Density, band gap and mean nearest-neighbour distance of crystals that contain oxygen

Below are calculated values of density, band gap and mean nearest-neighbour distance for 16 crystals that contain oxygen. The calculations used PBEsol in GPAW 26.7.0. The mean atomic mass is not a calculated result. It follows from the formula.

```
crystal             density (g/cm³)  band gap (eV)  mean nearest-neighbour distance (Å)  mean atomic mass (u)
TiSiO4 (Imm2)                  1.83          3.973                                1.675                 23.32
TiGeO4 (P-6m2)                 2.23          4.059                                1.761                 30.75
HfTiSn2O8 (P3m1)               2.93          3.924                                1.870                 49.31
Mg3B2O6 (Pnnm)                 3.09          5.329                                1.572                 17.32
V2O5 (P-1)                     3.34          1.820                                1.668                 25.98
YVO4 (I4_1/amd)                4.31          2.880                                1.804                 33.97
Mg2SnO4 (Imma)                 4.73          2.723                                2.023                 33.05
NbCrTe2O10 (P4)                5.22          0.000                                1.814                 40.01
ZnGeO3 (Cm)                    5.65          0.000                                1.843                 37.20
LaSn2O6 (I-42m)                6.11          0.000                                2.084                 52.48
Sr2TiBiO6 (Fm-3m)              6.33          0.000                                2.157                 52.81
MgZn2CdO4 (I4/mmm)             6.53          0.000                                2.131                 41.43
SrZrTiPbO6 (F-43m)             6.79          2.519                                2.141                 52.99
ScTaO4 (I4_1md)                6.79          3.207                                1.982                 48.32
HfGe2SnO6 (P4/m)               7.13          1.574                                2.119                 53.85
Hf2SiSnO8 (I-4m2)              7.31          3.518                                1.842                 52.65
```

The mean nearest-neighbour distance ranges from 1.572 Å for Mg3B2O6 to 2.157 Å for Sr2TiBiO6. Crystals with a higher mean atomic mass mostly have a larger mean nearest-neighbour distance as well. The tendency has exceptions.

Hf2SiSnO8 has a higher mean atomic mass than Mg2SnO4, at 52.65 u against 33.05 u. Yet its mean nearest-neighbour distance is smaller, at 1.842 Å against 2.023 Å. One more exception comes from HfTiSn2O8 and MgZn2CdO4. Although the mean atomic mass of HfTiSn2O8 is higher at 49.31 u, compared with 41.43 u for MgZn2CdO4, the mean nearest-neighbour distance of HfTiSn2O8 is smaller at 1.870 Å, compared with 2.131 Å for MgZn2CdO4.